## Computed volume per atom and net spin moment per atom of selected crystals that contain iron

The following table gives calculated volume per atom and net spin moment per atom for 8 crystals that contain iron. The calculations used r2SCAN and were carried out with the unnamed code. Mean atomic masses are included for reference. They follow from the formula of each crystal.

| crystal | structure | mean atomic mass (u) | volume per atom (Å³) | net moment per atom (μB) |
|---|---|---|---|---|
| GaFeO3 | R32 | 34.71 | 9.9 | 0.000 |
| Fe3P | I-4 | 49.63 | 11.4 | 1.744 |
| Al2InFe3Co6 | Immm | 57.49 | 11.9 | 1.287 |
| FeF2 | P4_2/mnm | 31.28 | 12.0 | 0.000 |
| SrLaFe2O5 | P4/mmm | 46.47 | 13.0 | 0.968 |
| FePt2 | I4/mmm | 148.67 | 14.4 | 1.283 |
| InFe | P6/mmm | 85.33 | 18.6 | 1.207 |
| RbFeCl3 | P6_3/mmc | 49.53 | 25.8 | 0.800 |

Al2InFe3Co6 and FePt2 differ little in the net spin moment per atom, at 1.287 μB and 1.283 μB, but their mean atomic mass, 57.49 u and 148.67 u, is distinctly different. In general, a larger net spin moment per atom is accompanied by a higher mean atomic mass, with some exceptions. Fe3P and FePt2 run against the tendency: with a net spin moment per atom of 1.744 μB against 1.283 μB, Fe3P has the larger net spin moment per atom, whereas its mean atomic mass, 49.63 u against 148.67 u, is lower.